# Formation energy, volume per atom and density of crystals of two elements

For 9 crystals of two elements the table gives formation energy, volume per atom and density. The numbers were calculated with PBEsol, run in Quantum ESPRESSO.

| crystal | formation energy (eV/atom) | volume per atom (Å³) | density (g/cm³) |
|---|---|---|---|
| Al3Cu5 (Cmmm) | -0.21 | 12.364 | 6.69 |
| ZnO (rock salt) | -1.36 | 9.713 | 6.96 |
| Fe2S3 (R-3c) | -0.59 | 13.108 | 5.27 |
| NaPb5 (P-42_1m) | 0.04 | 32.371 | 9.05 |
| MgIn3 (Cmmm) | -0.06 | 23.962 | 6.39 |
| Al3Ag (Cu3Au type) | 0.02 | 16.386 | 4.78 |
| Ga3Au (Amm2) | -0.07 | 17.545 | 9.61 |
| GeSn (P3m1) | 0.08 | 28.624 | 5.55 |
| TiGe (P2_13) | -0.54 | 15.883 | 6.30 |

GeSn has the highest formation energy in the table, 0.08 eV/atom, while ZnO has the lowest, -1.36 eV/atom. Crystals with a higher formation energy tend to have a larger volume per atom as well, though not in every case. Take Al3Cu5 and Fe2S3: the formation energy is higher for Al3Cu5 (-0.21 eV/atom against -0.59 eV/atom), but the volume per atom is smaller (12.364 Å³ against 13.108 Å³).